For 10 point defects in crystals that contain germanium, the maximum gap near the Fermi level and maximum atomic spin moment were computed with SCAN in VASP. The table shows them. Before these calculations, the structures were relaxed with PBE, a different method.

| crystal | crystal structure | defect | max. gap near the Fermi level (eV) | max. spin moment of an atom (μB) |
|---|---|---|---|---|
| Si2GeO6 | C2 | 25% Al | 4.37 | 0.2 |
| GeSnP4O14 | P1 | 25% Si | 4.30 | 0.3 |
| SiGeO4 | P2_1 | B-doped, cell of 24 atoms | 4.03 | 0.3 |
| Zr3GeO8 | I-42m | Zr vacancy (4-fold site), cell of 23 atoms | 3.34 | 0.7 |
| Si2GeN4 | P2_1/m | Si vacancy (site 1 of 2), cell of 27 atoms | 2.33 | 0.8 |
| Si3Ge3N8 | Pm | Si vacancy (site 2 of 3), cell of 27 atoms | 1.61 | 0.7 |
| Mg2GeSnO6 | R3 | Bi-doped, cell of 40 atoms | 1.58 | 0.2 |
| GeSnO4 | P2_1/c | 25% In | 1.24 | 0.2 |
| GeO2 | P4_2/mnm | Ge vacancy, −2% biaxial strain in the (001) plane, cell of 23 atoms | 1.13 | 0.5 |
| Ge3N4 | I-43d | N interstitial, cell of 29 atoms | 0.74 | 0.4 |

In this table the maximum gap near the Fermi level and the maximum atomic spin moment show no clear relation.